### Data on nitrogen interstitials: maximum atomic spin moment and gap between filled and empty levels

Calculations with LDA in VASP gave the maximum atomic spin moment and gap between filled and empty levels listed here for 6 nitrogen interstitials.

```
crystal    crystal structure                            defect  max. spin moment of an atom (μB)  gap between filled and empty levels (eV)
Ge3N4                   P31c  N interstitial, cell of 29 atoms                              0.49                                     0.000
SiGeN2O                   Cc  N interstitial, cell of 31 atoms                              0.42                                     0.956
Mg2SiSnN4                I-4  N interstitial, cell of 33 atoms                              0.35                                     0.467
Si3Ge3N8                 P-6  N interstitial, cell of 29 atoms                              0.32                                     0.617
Al2GaInN4              P-42m  N interstitial, cell of 33 atoms                              0.29                                     0.409
GaN              zinc blende  N interstitial, cell of 33 atoms                              0.27                                     0.000
```

The N interstitial in Ge3N4 has the largest maximum atomic spin moment, 0.49 μB, while the N interstitial in GaN has the smallest, 0.27 μB. Sorting the crystals by maximum atomic spin moment reveals no clear pattern in the gap between filled and empty levels.